# Gap between filled and empty levels and outward shift of the neighbours of point defects in crystals that contain rubidium

The table lists the gap between filled and empty levels and outward shift of the neighbours of 8 point defects in crystals that contain rubidium, all calculated with PBE in the unnamed plane-wave code.

\begin{tabular}{lrrrr}
\hline
crystal & crystal structure & defect & gap between filled and empty levels (eV) & mean outward shift of neighbours (Å) \\
\hline
RbNaH2O2 & Pm & Na-on-Rb antisite, cell of 48 atoms & 2.56 & -0.19 \\
Rb4Ni3Pd3S8 & C2 & Ni-on-Pd antisite (site 3 of 3), cell of 36 atoms & 0.96 & -0.14 \\
Rb2MnS2 & Ibam & S vacancy, cell of 29 atoms & 0.13 & -0.08 \\
RbTl5BrCl5 & Pmmm & Cl vacancy (site 1 of 3), cell of 23 atoms & 0.00 & -0.06 \\
RbZn4As3 & P4/mmm & Zn vacancy, cell of 31 atoms & 0.00 & -0.03 \\
CsRb4Ca2As3 & I4/mmm & As vacancy (4-fold site), cell of 29 atoms & 0.00 & 0.11 \\
RbBe2BO3F2 & R32 & B vacancy, cell of 35 atoms & 0.00 & 0.12 \\
Rb2SnO2 & P2\_12\_12\_1 & Rb vacancy (4-fold site), cell of 39 atoms & 0.00 & 0.14 \\
\hline
\end{tabular}

The table shows a tendency for the outward shift of the neighbours to drop as the gap between filled and empty levels rises. The outward shift of the neighbours spans from −0.19 Å for the Na-on-Rb antisite in RbNaH2O2 to 0.14 Å for the Rb vacancy in Rb2SnO2.